## Elastic constant C11, longitudinal speed of sound, elastic constant C13 and transverse speed of sound of crystals that contain nickel

We ran PET-OMat-S calculations in UPET 0.3.1 for 9 crystals that contain nickel and report their elastic constant C11, longitudinal speed of sound, elastic constant C13 and transverse speed of sound in the following table.

```
crystal      structure  C11 (GPa)  longitudinal speed of sound (km/s)  C13 (GPa)  transverse speed of sound (km/s)
In4NiCu           I422        101                                3.29         60                              1.33
NiW             P4/mmm        414                                4.90        186                              2.44
Ta3Co2NiSi3       P3m1        265                                5.15        139                              2.55
Fe5Ni2Pt3       P4/mmm        353                                4.94        144                              2.75
Co6NiAg          P-6m2        262                                5.39        103                              2.82
CoNi2Cu2          R-3m        305                                5.49         98                              2.87
Fe5Ni3Pt2       P4/mmm        354                                5.19        137                              2.92
FeNi6Pd         P4/mmm        254                                5.70        150                              3.05
Mn4Al5Ni        P4/mmm        284                                6.97        109                              3.99
```

As a rule, the longitudinal speed of sound tends to be higher where the transverse speed of sound is higher. Against the tendency, the longitudinal speed of sound of Fe5Ni2Pt3 is lower than that of Ta3Co2NiSi3 (4.94 km/s against 5.15 km/s), even though Fe5Ni2Pt3 has the higher transverse speed of sound (2.75 km/s against 2.55 km/s). Of all entries, Mn4Al5Ni has the highest longitudinal speed of sound (6.97 km/s), while In4NiCu has the lowest (3.29 km/s).